Calculations with PBEsol in VASP provided the maximum gap near the Fermi level, maximum shift of a host atom and defect formation energy of 9 oxygen vacancies in crystals that contain oxygen, which are listed in the table below.

| crystal | crystal structure | defect | max. gap near the Fermi level (eV) | max. shift of a host atom (Å) | defect formation energy (eV) |
|---|---|---|---|---|---|
| Ta3NbO10 | P1 | O vacancy (site 8 of 10), cell of 27 atoms | 2.078 | 0.1 | 6.240 |
| Ta2O5 | C2/c | O vacancy (site 1 of 3), cell of 27 atoms | 1.912 | 0.2 | 2.527 |
| Mg4SiGeO8 | P3m1 | O vacancy (site 3 of 4), cell of 27 atoms | 3.240 | 0.2 | 4.134 |
| MgZn4CdO6 | Pmm2 | O vacancy (next to 1 Mg and 3 Zn), cell of 23 atoms | 0.759 | 0.3 | 4.331 |
| Ba2ZnO3 | C2/c | O vacancy (site 3 of 4), cell of 23 atoms | 1.444 | 0.3 | 4.170 |
| Ti3Zn2O8 | R-3m | O vacancy (4-fold site), cell of 25 atoms | 0.856 | 0.4 | 5.601 |
| WMoO6 | P4cc | O vacancy (next to 1 Mo), cell of 31 atoms | 1.007 | 0.6 | 2.351 |
| HfSiGe2O8 | Cmmm | O vacancy (next to 1 Ge, 1 Hf and 1 Si), cell of 23 atoms | 2.582 | 0.6 | 4.608 |
| Hf3SnO8 | Immm | O vacancy (site 1 of 3), cell of 23 atoms | 1.928 | 0.7 | 4.533 |

Among these crystals, the O vacancy in Mg4SiGeO8 has the largest maximum gap near the Fermi level, at 3.240 eV, and the O vacancy in MgZn4CdO6 the smallest, at 0.759 eV. The values in the table reveal no clear connection between maximum gap near the Fermi level and maximum shift of a host atom. Averaged over the 3 crystals that contain zinc, the maximum gap near the Fermi level is 1.020 eV. For the remaining crystals the mean is 2.124 eV. The defects are neutral, and their energies refer to atoms exchanged with the pure elements.